Densities of states near the Fermi level computed for a set of crystals that contain indium

This table gives computed densities of states near the Fermi level for 7 crystals that contain indium. The calculations used PBEsol as implemented in VASP. We used structures relaxed previously with LDA. The calculations do not produce the mean atomic mass. We obtain it from the formula of each crystal.

| crystal | DOS within 0.2 eV of the Fermi level (states/eV per atom) | mean atomic mass (u) |
|---|---|---|
| In2SiSnO6 (I4/m) | 0.28 | 47 |
| In2BSb3 (I-4m2) | 0.13 | 101 |
| InNi (P6/mmm) | 0.46 | 87 |
| AlInSbN (R3m) | 0.25 | 69 |
| InAu3 (Pmmn) | 0.31 | 176 |
| In2GeS (R3m) | 0.21 | 84 |
| In2SiS (R3m) | 0.18 | 72 |

Knowing the mean atomic mass of a crystal here does not indicate its density of states near the Fermi level in any clear way. The density of states near the Fermi level spans from 0.13 states/eV per atom for In2BSb3 to 0.46 states/eV per atom for InNi.